Table of mean nearest-neighbour distance and heat capacity at 300 K, crystals of three elements

The table gives mean nearest-neighbour distance and heat capacity at 300 K of 11 crystals of three elements. These are calculated values, obtained with r2SCAN in VASP.

```
crystal	structure	mean nearest-neighbour distance (Å)	isobaric heat capacity at 300 K (J/(K·mol of atoms))
TlAgTe	Pnma	3.00	26.2
AlGaNi2	Heusler	2.48	23.7
AlGaRu2	Heusler	2.59	23.7
Mg4TeSe3	P-43m	2.61	23.1
Ca3PbF8	Pm-3m	2.40	22.9
AlGaCo2	Heusler	2.45	22.8
Ga3AsP2	Imm2	2.37	22.3
Ni3IrSi8	Pm-3m	2.35	21.7
Mo3P2C	R32	2.35	20.9
TiGa3N4	Pm-3m	2.13	20.5
ZrAl2B6	R-3m	1.99	16.8
```

In most cases, a larger mean nearest-neighbour distance goes with a higher heat capacity at 300 K. Mg4TeSe3 and AlGaNi2 do not fit. With 2.61 Å against 2.48 Å, Mg4TeSe3 has the larger mean nearest-neighbour distance. Its heat capacity at 300 K, 23.1 J/(K·mol of atoms), is nonetheless lower than that of AlGaNi2, 23.7 J/(K·mol of atoms). TlAgTe has the highest heat capacity at 300 K in the table, at 26.2 J/(K·mol of atoms). ZrAl2B6 has the lowest, at 16.8 J/(K·mol of atoms).